A comparison of band gap on the k-point mesh and maximum atomic spin moment among crystals of space group Cmce

The table below lists the band gap on the k-point mesh and maximum atomic spin moment of 8 crystals of space group Cmce, calculated with r2SCAN in VASP. Before these calculations, all structures were relaxed with a different method, PBE+U. A gap below 0.1 eV counts as zero. The mean atomic mass column needs no calculation, since it is fixed by the formula of each crystal.

| crystal | gap on the k-point mesh (eV) | max. spin moment of an atom (μB) | mean atomic mass (u) |
|---|---|---|---|
| Cs2CrO3 | 1.25 | 1.75 | 60.97 |
| Ba4Co2O7 | 1.03 | 2.81 | 59.94 |
| Sr4Cr2O7 | 0.94 | 2.81 | 43.57 |
| Cr2Fe2NiO8 | 0.33 | 4.03 | 30.95 |
| RbSrMnO3 | 0.00 | 3.63 | 46.00 |
| V2Fe3O8 | 0.00 | 3.71 | 30.57 |
| Sr2NiBi2O6 | 0.00 | 1.45 | 67.99 |
| Mn2WO6 | 0.00 | 3.94 | 43.30 |

Sr2NiBi2O6 and Cr2Fe2NiO8 mark the lower and upper limits of the maximum atomic spin moment, with 1.45 μB and 4.03 μB respectively. On the whole, the larger the maximum atomic spin moment, the lower the mean atomic mass. The trend has exceptions. Cr2Fe2NiO8 has a larger maximum atomic spin moment than V2Fe3O8 (4.03 μB against 3.71 μB), yet its mean atomic mass, 30.95 u, is higher than that of V2Fe3O8, 30.57 u.